## A computational survey of net spin moment per atom and degree of spin polarisation near the Fermi level in crystals that contain chromium

For 15 crystals that contain chromium, the net spin moment per atom and degree of spin polarisation near the Fermi level given below were computed with GPAW 26.7.0 at the PBEsol level. The mean atomic mass listed in the table is derived from the composition rather than from the calculations. The present calculations do not address whether each of these crystals can be prepared, and certain of them are purely hypothetical.

| crystal | net moment per atom (μB) | mean atomic mass (u) | degree of spin polarisation (%) |
|---|---|---|---|
| CrFeCu2Sb2 (P4mm) | 1.01 | 80 | 43.9 |
| CrGeTeSe (R3m) | 1.00 | 83 | 99.0 |
| CrAgTe2 (R3m) | 0.75 | 104 | 74.9 |
| Nb2Cr2C3 (I4/mmm) | 0.16 | 47 | 27.2 |
| MnCrGeP (P3m1) | 0.34 | 53 | 47.5 |
| Li2CrSe2 (P-4m2) | 0.80 | 45 | 100.0 |
| Cr3Fe4 (C2/m) | 1.09 | 54 | 22.9 |
| Sr2CrO4 (I4/mmm) | 0.28 | 42 | 90.7 |
| MnCrO4 (Cmmm) | 0.15 | 28 | 66.7 |
| ScCrGe2 (Cmcm) | 0.40 | 61 | 6.8 |
| ZnCrTe2 (R-3m) | 0.84 | 93 | 7.3 |
| Cr2SbAs (Pmn2_1) | 1.20 | 75 | 12.2 |
| CrMoN2 (R-3m) | 0.65 | 44 | 38.9 |
| HfTiCr2N2 (Pm) | 0.16 | 60 | 10.6 |
| Cr2AuBiO6 (Pmm2) | 0.40 | 61 | 99.3 |

A comparison of the degree of spin polarisation near the Fermi level with the mean atomic mass yields no discernible pattern across this set. CrGeTeSe and Li2CrSe2 are almost identical in degree of spin polarisation near the Fermi level, with 99.0 % and 100.0 %, but differ markedly in mean atomic mass: 83 u against 45 u. The mean degree of spin polarisation near the Fermi level is 85.6 % for the 3 crystals that contain oxygen and 40.9 % for all others.